In the following table, 10 films that contain scandium are compared by their surface energy and mean nearest-neighbour distance. These values come from calculations with MACE-MPA-0+D3(BJ) in MACE 0.3.16.

| crystal | crystal structure | film | surface energy (J/m²) | mean nearest-neighbour distance (Å) |
|---|---|---|---|---|
| Sc2Si2O7(110) | C2/m | 15.4 Å | 1.16 | 1.716 |
| ScInCu2O4(010) | C2/m | 4.9 Å | 1.30 | 1.896 |
| ScAlMgO4(11-20) | R3m | 4.9 Å | 1.62 | 1.901 |
| Sc4InN5(100) | C2/m | 4.6 Å | 3.30 | 2.025 |
| YScAlN3(11-20) | P3m1 | 9.5 Å | 2.30 | 2.046 |
| NaSc2AgO4(010) | C2/m | 8.0 Å | 1.57 | 2.075 |
| ScInO3(0001) | R-3 | 9.6 Å | 1.66 | 2.077 |
| YScIn2N4(010) | C2/m | 6.7 Å | 2.04 | 2.178 |
| ScInN2(001) | I4_1/amd | 4.5 Å | 1.40 | 2.194 |
| Y2Sc2InN5(110) | I4mm | 9.4 Å | 1.36 | 2.220 |

The surface energy ranges from 1.16 J/m² for Sc2Si2O7(110) up to 3.30 J/m² for Sc4InN5(100). The surface energy and the mean nearest-neighbour distance do not seem to be related in any clear way for these crystals. For the crystals that contain oxygen, 5 in total, the mean surface energy is 1.46 J/m². For the rest it is 2.08 J/m².